Computed mean nearest-neighbour distance, density of states near the Fermi level and density across crystals of space group I4/mmm

This section collects mean nearest-neighbour distance, density of states near the Fermi level and density for 17 crystals of space group I4/mmm. The values are results of r2SCAN+rVV10 calculations carried out with the unnamed plane-wave code.

```
crystal     mean nearest-neighbour distance (Å)  DOS within 0.2 eV of the Fermi level (states/eV per atom)  density (g/cm³)
LiCu2P2                                    2.37                                                      0.183              4.7
Ti2Te2C                                    2.38                                                      0.727              5.3
LiNi8                                      2.43                                                      1.151              8.4
Cr2Al                                      2.44                                                      0.780              5.9
PrNi2Si2                                   2.47                                                      0.731              6.8
GaNi4Sn2Sb                                 2.49                                                      0.633              8.2
V3Ni2                                      2.49                                                      0.861              7.6
Cd4Bi2O                                    2.50                                                      0.257              9.0
ThRh2Si2                                   2.57                                                      0.486              9.7
TiAl2Ir                                    2.66                                                      0.601              8.5
InCu4Sn2Sb                                 2.67                                                      0.428              7.9
LiPt8                                      2.69                                                      0.879             19.7
InAu4Sn2Sb                                 2.80                                                      0.404             11.6
InAg4Sn2Sb                                 2.83                                                      0.450              8.1
InCuAu2                                    2.83                                                      0.261             14.2
PdBi2                                      2.96                                                      0.396             11.8
ZnBi2                                      3.01                                                      0.434             10.0
```

There is a general tendency for the density to be higher in crystals whose mean nearest-neighbour distance is larger. Against this trend, InAg4Sn2Sb has a larger mean nearest-neighbour distance than ThRh2Si2 (2.83 Å versus 2.57 Å), and still the density of InAg4Sn2Sb is lower: 8.1 g/cm³ against 9.7 g/cm³. The same kind of deviation is seen between ZnBi2 and LiPt8. The mean nearest-neighbour distance of ZnBi2 is larger than that of LiPt8 (3.01 Å and 2.69 Å), and yet the density of ZnBi2 is lower, at 10.0 g/cm³ against 19.7 g/cm³.